**The mean nearest-neighbour distance and energy above the bulk of single layers that contain oxygen**

The table below collects the mean nearest-neighbour distance and energy above the bulk of 9 single layers that contain oxygen, all of which were calculated with SevenNet-l3i5+D3(BJ) in SevenNet 0.13.0.

| crystal | mean nearest-neighbour distance (Å) | energy above the bulk (J/m²) |
|---|---|---|
| YIO | 2.62 | 0.283 |
| Tl2O | 2.57 | 0.402 |
| Sb2Te2O | 2.51 | 0.473 |
| LuBiS2O | 2.44 | 0.726 |
| MgSn3O4 | 2.12 | 0.366 |
| HfO2 | 2.11 | 0.387 |
| PtO2 | 2.05 | 0.654 |
| ZnI2O6 | 1.84 | 0.756 |
| AgSO3F | 1.62 | 0.314 |

For the crystals considered here, knowing the energy above the bulk says little about the mean nearest-neighbour distance, as no consistent relation between them can be seen. Within this set, YIO has the largest mean nearest-neighbour distance, at 2.62 Å, whereas AgSO3F has the smallest mean nearest-neighbour distance, at 1.62 Å.